Maximum atomic spin moments of crystals that contain oxygen

The maximum atomic spin moments reported here for 20 crystals that contain oxygen are calculated values. I obtained them with PBE, as implemented in SIESTA, and list them in the table. For the geometries, I used structures relaxed beforehand with a different method, PBEsol. The mean atomic mass is given for reference and comes from the chemical formula, not from any calculation.

```
crystal	structure	mean atomic mass (u)	max. spin moment of an atom (μB)
ScTiAl2O6	R3	24.28	0.8
VCrO4	Cmmm	27.82	2.2
MgFe2O4	spinel	28.57	3.9
LiCo2O3	C2/c	28.80	2.6
Li3Ni3AgO8	R-3m	28.85	0.6
Ti2NbVO8	Pmmm	30.63	1.3
NbV3O8	C2/m	31.14	1.3
NbVO4	P2_1/c	34.64	1.6
TiGa3O6	R3	35.30	0.8
Sr4MgTi3O10	I4/mmm	37.69	0.5
MnFeSb2O6	R3	45.03	3.5
CoNiSb2O6	P4mm	45.71	0.8
ZrHf2V2O10	R3m	47.34	1.1
BaMnO3	P6_3cm	48.05	2.7
Fe2Ni2O	Cmmm	49.02	2.9
La2TiGaO6	P4/mmm	49.14	0.5
LuVO3	Imma	54.78	1.8
CaIrO3	Cmcm	56.06	0.0
Ba2LaIrO6	R-3	70.18	1.1
TaFePb2O6	Fm-3m	74.72	4.0
```

In this table I find no clear relation between the maximum atomic spin moment and the mean atomic mass. Of the crystals in the table, 4 contain iron. Their maximum atomic spin moment averages 3.6 μB, against 1.2 μB for all others.